### Computed electronic permittivity, birefringence and minimum optical phonon frequency for crystals of three elements

What we had here were 12 crystals of three elements, and for each of them we calculated the electronic permittivity, birefringence and minimum optical phonon frequency with PBEsol, using the unnamed plane-wave code.

| crystal | electronic relative permittivity | birefringence, extraordinary less ordinary index | min. optical phonon at Γ (cm⁻¹) |
|---|---|---|---|
| K4Br3Cl (Im-3m) | 2.898 | 0.00 | 31.80 |
| HfSiS4 (I4_1/amd) | 8.805 | 0.27 | -53.27 |
| K2Na3F5 (I4/mmm) | 1.961 | -0.01 | 61.86 |
| ZrHf3O8 (P-4m2) | 5.282 | -0.12 | 33.98 |
| AlAgS2 (I-42d) | 6.144 | -0.07 | 34.90 |
| AlGa4N5 (R3m) | 5.665 | -0.01 | 87.86 |
| LaClO (P4/nmm) | 4.478 | -0.05 | 114.97 |
| YAgO2 (P6_3/mmc) | 5.141 | -0.08 | 30.42 |
| Cs2PtCl6 (Fm-3m) | 3.238 | 0.00 | 48.91 |
| Zn4SeS3 (P-43m) | 6.409 | 0.00 | 80.56 |
| CdGeO3 (R-3) | 4.746 | 0.01 | 107.66 |
| Cs2GeF6 (Fm-3m) | 2.110 | 0.00 | 58.91 |

- HfSiS4 stood out with the highest birefringence of the set, 0.27, and ZrHf3O8 with the lowest birefringence, -0.12.
- Here minimum optical phonon frequency did not follow birefringence in either direction in any clear way.
- The 3 crystals that contain sulfur had a mean birefringence of 0.07, compared with -0.03 for the others.

We wrote the imaginary phonon frequencies as negative numbers in the table. Wherever one showed up, it told us the structure was not stable as it stood.